# Minimum direct gaps for a set of crystals that contain carbon

This table gives the minimum direct gaps for 9 crystals that contain carbon. The values come from calculations with LDA, done in Elk. The crystal structures had been relaxed with r2SCAN before these calculations. The column with the mean atomic mass is not a computed result. It is derived from the formula.

| crystal | structure | mean atomic mass (u) | minimum direct gap (eV) |
|---|---|---|---|
| CuCSN | R3m | 30 | 2.31 |
| HfC | zinc blende | 95 | 0.21 |
| SiC | zinc blende | 20 | 4.51 |
| CdCN2 | R-3m | 38 | 2.30 |
| SiC | wurtzite | 20 | 3.89 |
| TiC | zinc blende | 30 | 0.36 |
| AuCSN | R3m | 64 | 1.43 |
| HfSiC2 | P3m1 | 58 | 1.19 |
| SnC | zinc blende | 65 | 0.76 |

Of all crystals in the table, SiC (zinc blende) has the largest minimum direct gap, at 4.51 eV. The smallest minimum direct gap belongs to HfC, at 0.21 eV. The table shows an inverse link. A higher mean atomic mass mostly comes with a smaller minimum direct gap. AuCSN does not fit the pattern when set beside TiC. Its mean atomic mass is higher (64 u against 30 u). Its minimum direct gap is larger (1.43 eV against 0.36 eV). The mean minimum direct gap is 3.20 eV for the 3 crystals that contain silicon. It is 1.23 eV for the remaining crystals.